# Table of density of states near the Fermi level and lattice parameter a for crystals of space group P-6m2 that contain ruthenium

For 6 crystals of space group P-6m2 that contain ruthenium, we calculated the density of states near the Fermi level and lattice parameter a with PBEsol in ABINIT, and the results are listed in the table.

| crystal | DOS within 0.2 eV of the Fermi level (states/eV per atom) | a (Å) |
|---|---|---|
| Rh3Ru7 | 0.98 | 2.694 |
| NbRuN2 | 0.91 | 2.919 |
| Ir3Ru7 | 0.84 | 2.704 |
| RhRu3 | 0.84 | 2.693 |
| VRuN2 | 0.71 | 2.768 |
| Ag3Ru7 | 0.69 | 2.722 |

The largest lattice parameter a in the table belongs to NbRuN2, at 2.919 Å, and the smallest to RhRu3, at 2.693 Å. In this table there is no clear relation between density of states near the Fermi level and lattice parameter a.